### Band gaps of crystals with the zinc-blende structure

This report covers 6 crystals with the zinc-blende structure. Their band gaps were obtained from PBEsol+SOC calculations carried out with GPAW. The crystal structures were relaxed beforehand with PBEsol, a different method from the one used for these values. The mean atomic mass is included for reference and is simply worked out from the formula of each crystal.

| crystal | band gap (eV) | mean atomic mass (u) |
|---|---|---|
| BeS | 2.87 | 20.5 |
| BeSe | 2.31 | 44.0 |
| InN | 0.00 | 64.4 |
| BeTe | 1.49 | 68.3 |
| SnS | 0.00 | 75.4 |
| GaSb | 0.00 | 95.7 |

There is a tendency in the table: a higher mean atomic mass mostly comes with a smaller band gap. An example that breaks the trend is BeTe, which has a higher mean atomic mass than InN (68.3 u and 64.4 u) but a band gap that is larger (1.49 eV and 0.00 eV). Along the series BeS 2.87 eV, BeSe 2.31 eV, BeTe 1.49 eV, only one element changes, moving down a group of the periodic table, and the band gap falls at each step. For the 3 crystals that contain beryllium, the band gap averages 2.22 eV, compared with 0.00 eV for all the others.